### Work function and density of states near the Fermi level of films that contain silicon: calculated values

Listed below are the work function and density of states near the Fermi level of 8 films that contain silicon. All values were calculated at the revPBE level, with SIESTA used throughout. The crystal structures had been relaxed beforehand with PBEsol.

\begin{tabular}{lrrrr}
\hline
crystal & crystal structure & film & work function (eV) & DOS within 0.2 eV of the Fermi level (states/eV per atom) \\
\hline
Pd2Si(10-10) & P-62m & 16.8 Å & 4.44 & 0.229 \\
NiSi2(111) & – & 12 Å, Si at the surface & 4.39 & 0.302 \\
Rh3Si2(0001) & P-3m1 & 20.2 Å & 4.37 & 0.408 \\
NbIrSi(001) & Pnma & 7.3 Å & 4.14 & 0.749 \\
Si2GeC(110) & Pmn2\_1 & 9.2 Å & 4.14 & 0.230 \\
Ni2SiGe(010) & Pmc2\_1 & 16.9 Å & 3.99 & 0.431 \\
ZrTiCoSi2(100) & I-4m2 & 7.5 Å & 3.62 & 0.679 \\
ZrPtSi2(010) & Pmc2\_1 & 13.8 Å & 2.28 & 0.630 \\
\hline
\end{tabular}

Where the density of states near the Fermi level is higher, the work function is mostly smaller. NbIrSi(001) goes against this: its density of states near the Fermi level is higher than that of ZrPtSi2(010) (0.749 states/eV per atom against 0.630 states/eV per atom), yet its work function is larger (4.14 eV against 2.28 eV). The largest work function in the table is found for Pd2Si(10-10) (4.44 eV), and the smallest for ZrPtSi2(010) (2.28 eV).